The following table holds calculated bulk modulus, longitudinal speed of sound, density and shear modulus for 8 crystals that contain tellurium. UPET 0.3.1 was used with PET-OMat-S for all of them.

\begin{tabular}{lrrrr}
\hline
crystal & bulk modulus (GPa) & longitudinal speed of sound (km/s) & density (g/cm³) & shear modulus (GPa) \\
\hline
Mg4As2Te (P-6m2) & 36 & 4.1 & 2.9 & 9.47 \\
MgZn4Te5 (R3m) & 39 & 3.5 & 5.0 & 17.23 \\
SiTeO4 (Cmmm) & 181 & 7.4 & 5.4 & 88.32 \\
Ag2SnTe3 (Cmc2\_1) & 36 & 3.0 & 5.8 & 10.72 \\
Zn3TeN4 (Pmn2\_1) & 131 & 6.1 & 6.1 & 70.89 \\
Cu3TeSe (Pm) & 67 & 3.4 & 7.2 & 11.62 \\
CoCuTeSe (R3m) & 83 & 3.8 & 7.7 & 20.14 \\
Ir3TeSe5 (Cm) & 90 & 3.9 & 9.7 & 44.92 \\
\hline
\end{tabular}

As a rule, a higher bulk modulus goes with a higher longitudinal speed of sound in this table. Compare Cu3TeSe with Mg4As2Te. Cu3TeSe has a bulk modulus of 67 GPa, Mg4As2Te one of 36 GPa. Still, Cu3TeSe has a lower longitudinal speed of sound, with 3.4 km/s against 4.1 km/s. The longitudinal speed of sound ranges from 3.0 km/s for Ag2SnTe3 to 7.4 km/s for SiTeO4.